Computed densities for crystals of two elements

We calculated the densities of 12 crystals of two elements with r2SCAN+D3(BJ), using VASP, and collect the results here. Unlike the other columns, the mean atomic mass is taken from the formula rather than calculated.

| crystal | structure | mean atomic mass (u) | density (g/cm³) |
|---|---|---|---|
| PtSe | zinc blende | 137 | 10.27 |
| PtB | rock salt | 103 | 14.99 |
| BaCu | rock salt | 100 | 4.74 |
| YSe | rock salt | 84 | 5.83 |
| CuO | P4/mmm | 40 | 6.15 |
| CuO | zinc blende | 40 | 5.99 |
| CuO | CsCl type | 40 | 7.63 |
| CoO | CsCl type | 37 | 7.05 |
| SiF | R-3m | 24 | 3.41 |
| AlN | P6_3/mmc | 20 | 3.55 |
| Si3N4 | P-43m | 20 | 3.41 |
| LiF | rock salt | 13 | 2.81 |

There is a tendency for the density and the mean atomic mass to rise together, so a higher density usually comes with a higher mean atomic mass. One exception is CoO, with a density of 7.05 g/cm³ and a mean atomic mass of 37 u, compared with BaCu, with a density of 4.74 g/cm³ and a mean atomic mass of 100 u. Its density is higher, but its mean atomic mass is lower. Although BaCu has heavier atoms than CoO, its density is lower. This is because its volume per atom is larger, 35.2 Å³ compared with 8.8 Å³. A second exception is CuO (P4/mmm) against YSe: CuO (P4/mmm) has the higher density (6.15 g/cm³ against 5.83 g/cm³), yet its mean atomic mass of 40 u is lower than the 84 u of YSe. Why is YSe less dense than CuO (P4/mmm) when its atoms are heavier? They take up more room, 23.9 Å³ per atom against 10.7 Å³, and that explains it. The density spans from 2.81 g/cm³ for LiF to 14.99 g/cm³ for PtB.